Below are 20 crystals of space group I-4 with their band gaps. The values come from calculations with r2SCAN, run in GPAW. The geometries come from an earlier relaxation with PBEsol. The mean atomic mass needs no calculation. The formula alone fixes it.

```
crystal	band gap (eV)	mean atomic mass (u)
Si5GeN8	4.246	23
Sr2WMoO8	4.241	49
YTaGe2O8	3.935	45
SrW2PbO8	3.735	66
VBO4	3.239	21
SrMo2PbO8	3.119	51
ZnAl2Se4	2.916	62
CdGePbS4	2.276	74
NaLiGa2Te4	2.044	85
Li3TlH8N4	2.014	18
Al4GaAs4P	1.803	51
Al2CuAgSe4	1.472	68
LiIn2AgSe4	1.250	83
LiGa2CuTe4	1.232	90
Ga4SbAsP2	1.186	67
MgAg2SnS4	1.150	61
GaInTe5	1.053	118
In2HgSe4	1.010	107
Cd4HgTe5	0.927	129
Au2GePbSe4	0.339	124
```

At 4.246 eV, the band gap of Si5GeN8 is the largest here. The band gap of Au2GePbSe4, 0.339 eV, is the smallest. Where the band gap is larger, the mean atomic mass is mostly lower. Compare NaLiGa2Te4 and MgAg2SnS4. The band gap is larger for NaLiGa2Te4 (2.044 eV) than for MgAg2SnS4 (1.150 eV). The mean atomic mass is higher for NaLiGa2Te4 (85 u) than for MgAg2SnS4 (61 u). For band gap, NaLiGa2Te4 and Li3TlH8N4 are close, at 2.044 eV and 2.014 eV. For mean atomic mass they are far apart, at 85 u and 18 u.